The table below lists the change in volume per atom and maximum gap near the Fermi level of 17 phosphorus-doped crystals, as calculated with r2SCAN in GPAW.

| crystal | crystal structure | defect | change in volume (%) | max. gap near the Fermi level (eV) |
|---|---|---|---|---|
| TiSn3S8 | R-3m | P-doped, cell of 24 atoms | 1.7 | 0.6 |
| Si5Ge2 | Imm2 | P-doped, cell of 28 atoms | -1.3 | 0.3 |
| C | diamond | P-doped, cell of 32 atoms | 4.8 | 3.9 |
| SiC | P6_3mc | P-doped, cell of 32 atoms | 3.8 | 1.1 |
| GeC | P3m1 | P-doped, cell of 30 atoms | 3.9 | 1.9 |
| AlAs | zinc blende | P-doped, cell of 32 atoms | -0.7 | 1.8 |
| CdTe | wurtzite | P-doped, cell of 36 atoms | -1.9 | 1.2 |
| Be2C | antifluorite | P-doped, cell of 24 atoms | 8.4 | 0.8 |
| ZnO | zinc blende | P-doped, cell of 32 atoms | 3.5 | 0.6 |
| Si7Ge | P-43m | P-doped, cell of 32 atoms | -1.2 | 0.5 |
| SiGe | R-3m | P-doped, cell of 32 atoms | -0.8 | 0.4 |
| ZrSn3S8 | R-3m | P-doped, cell of 24 atoms | 1.3 | 0.5 |
| Zn5CdS6 | P3m1 | P-doped, cell of 36 atoms | -0.1 | 2.2 |
| Si6GeC5 | P31m | P-doped, cell of 36 atoms | 0.2 | 0.9 |
| Al4SbAs3 | P-43m | P-doped, cell of 32 atoms | -2.3 | 1.4 |
| Mg2Si | antifluorite | P-doped, cell of 24 atoms | -1.0 | 0.3 |
| Zn4TeSe3 | P-43m | P-doped, cell of 32 atoms | -2.4 | 1.7 |

If we separate the 6 crystals that contain silicon from the rest, we find a mean maximum gap near the Fermi level of 0.6 eV for them and of 1.5 eV for the others. The change in volume per atom and the maximum gap near the Fermi level of these crystals do not appear to be related in any clear way.